**Defect formation energy and maximum shift of a host atom for a set of point defects in crystals that contain gallium**

This table covers 11 point defects in crystals that contain gallium. The columns give defect formation energy and maximum shift of a host atom, calculated with PET-MAD-S 1.6+D3(BJ) using UPET.

```json
[
  {"crystal": "Al2Ga3InN6", "crystal structure": "P3m1", "defect": "H interstitial, cell of 37 atoms", "defect formation energy (eV)": 0.6, "max. shift of a host atom (Å)": 0.19},
  {"crystal": "Al2Ga4As3P3", "crystal structure": "P1", "defect": "Ga-on-Al antisite (next to 1 As and 3 P), cell of 36 atoms", "defect formation energy (eV)": 0.4, "max. shift of a host atom (Å)": 0.01},
  {"crystal": "YSc2GaN4", "crystal structure": "R3m", "defect": "Sc-on-Y antisite, cell of 32 atoms", "defect formation energy (eV)": -0.7, "max. shift of a host atom (Å)": 0.09},
  {"crystal": "Sc3Al4GaN8", "crystal structure": "R-3m", "defect": "N vacancy (next to 3 Al, 1 Ga and 2 Sc), cell of 31 atoms", "defect formation energy (eV)": 3.9, "max. shift of a host atom (Å)": 0.16},
  {"crystal": "Ga2TeSe", "crystal structure": "P3m1", "defect": "Se vacancy (site 3 of 4), cell of 47 atoms", "defect formation energy (eV)": 3.6, "max. shift of a host atom (Å)": 0.48},
  {"crystal": "Ga3In2As5", "crystal structure": "R3m", "defect": "In interstitial, cell of 31 atoms", "defect formation energy (eV)": 2.4, "max. shift of a host atom (Å)": 2.47},
  {"crystal": "AlGa2As2P", "crystal structure": "I-4m2", "defect": "P-on-Ga antisite, cell of 30 atoms", "defect formation energy (eV)": 2.5, "max. shift of a host atom (Å)": 0.08},
  {"crystal": "Sc3AlGa2N6", "crystal structure": "C2/m", "defect": "Sc vacancy (site 2 of 2), cell of 35 atoms", "defect formation energy (eV)": 9.4, "max. shift of a host atom (Å)": 0.11},
  {"crystal": "Ga3InTeSe3", "crystal structure": "P1", "defect": "Se vacancy (site 6 of 6), cell of 31 atoms", "defect formation energy (eV)": 2.5, "max. shift of a host atom (Å)": 0.36},
  {"crystal": "GaB2Sb2As", "crystal structure": "Imm2", "defect": "Ga-on-B antisite, cell of 30 atoms", "defect formation energy (eV)": -0.3, "max. shift of a host atom (Å)": 0.29},
  {"crystal": "Ga2In2Se3S", "crystal structure": "P3m1", "defect": "Ga-on-In antisite (next to 1 Ga and 3 S), cell of 32 atoms", "defect formation energy (eV)": -0.1, "max. shift of a host atom (Å)": 0.16}
]
```

The largest maximum shift of a host atom belongs to the In interstitial in Ga3In2As5. The smallest belongs to the Ga-on-Al antisite in Al2Ga4As3P3. Knowing the maximum shift of a host atom of a crystal here says little about its defect formation energy.

We consider neutral defects only. Each energy assumes that atoms are exchanged with the pure elements.